Table of ionisation energy and electron affinity for single layers

Table lists 16 single layers with ionisation energy and electron affinity, calculated with PBE0@PBE in GPAW 26.7.0. Input structures: relaxed with r2SCAN+D3(BJ).

<table>
<tr><th>crystal</th><th>ionisation energy (eV)</th><th>electron affinity (eV)</th></tr>
<tr><td>La2GeBr2</td><td>5.15</td><td>3.764</td></tr>
<tr><td>BiBr3</td><td>8.11</td><td>3.615</td></tr>
<tr><td>GeP</td><td>6.36</td><td>3.296</td></tr>
<tr><td>SbBr3</td><td>7.82</td><td>3.248</td></tr>
<tr><td>PbI2</td><td>7.24</td><td>3.267</td></tr>
<tr><td>SiH</td><td>5.86</td><td>2.254</td></tr>
<tr><td>ZnCdBr2Cl2</td><td>8.44</td><td>2.905</td></tr>
<tr><td>AlCl3</td><td>9.28</td><td>1.419</td></tr>
<tr><td>AuBr</td><td>6.25</td><td>2.578</td></tr>
<tr><td>CdI2</td><td>7.32</td><td>3.217</td></tr>
<tr><td>MgH2O2</td><td>6.28</td><td>0.640</td></tr>
<tr><td>ZrSn3S8</td><td>7.62</td><td>5.118</td></tr>
<tr><td>AlHO2</td><td>7.26</td><td>0.721</td></tr>
<tr><td>AgNO2</td><td>7.71</td><td>4.418</td></tr>
<tr><td>CdCl2</td><td>9.35</td><td>3.469</td></tr>
<tr><td>Ge2CO2</td><td>8.76</td><td>4.893</td></tr>
</table>

CdCl2 has the highest ionisation energy in the table, 9.35 eV. La2GeBr2 has the lowest, 5.15 eV. No clear relation between electron affinity and ionisation energy in this table. Averaged over the 3 crystals that contain chlorine, the ionisation energy is 9.02 eV. Over the rest it is 7.06 eV.